The table below lists the electron affinity and band gap of 12 films with (110) faces, calculated with PBE in GPAW 26.7.0. The geometries used here come from an earlier relaxation with r2SCAN.

```
crystal        crystal structure                    film  electron affinity (eV)  band gap (eV)
GaP(110)             zinc blende                   9.7 Å                   4.232           1.06
Si3Sn(110)                  C2/m        11.6 Å, H-capped                   3.455           1.24
AlN(110)             zinc blende                  20.1 Å                   2.867           2.73
ScN(110)             zinc blende                  10.3 Å                   2.056           1.53
BN(110)              zinc blende                   7.7 Å                   4.002           2.39
Al2SbAs(110)                   –  9 Å, As at the surface                   4.078           0.92
PbSe(110)              rock salt                   8.8 Å                   3.309           1.10
AlSb(110)            zinc blende                  10.9 Å                   4.064           0.62
K2SiF6(110)                Fm-3m                  11.4 Å                   1.373           6.86
InAs(110)            zinc blende                   6.4 Å                   4.296           0.52
ZnSiP2(110)                I-42d                   9.5 Å                   4.575           1.00
Cd2Sn3O8(110)               C2/m                  10.9 Å                   5.626           1.00
```

Crystals with a larger electron affinity tend to have a smaller band gap, although the trend is not strict. This does not hold for ZnSiP2(110) and AlSb(110). Although the electron affinity of ZnSiP2(110) is larger (4.575 eV compared with 4.064 eV), its band gap is larger (1.00 eV compared with 0.62 eV). Of the crystals listed, 3 contain silicon. Their mean band gap is 3.03 eV, while the others have a mean of 1.32 eV. The largest band gap in the table belongs to K2SiF6(110) (6.86 eV), and the smallest to InAs(110) (0.52 eV).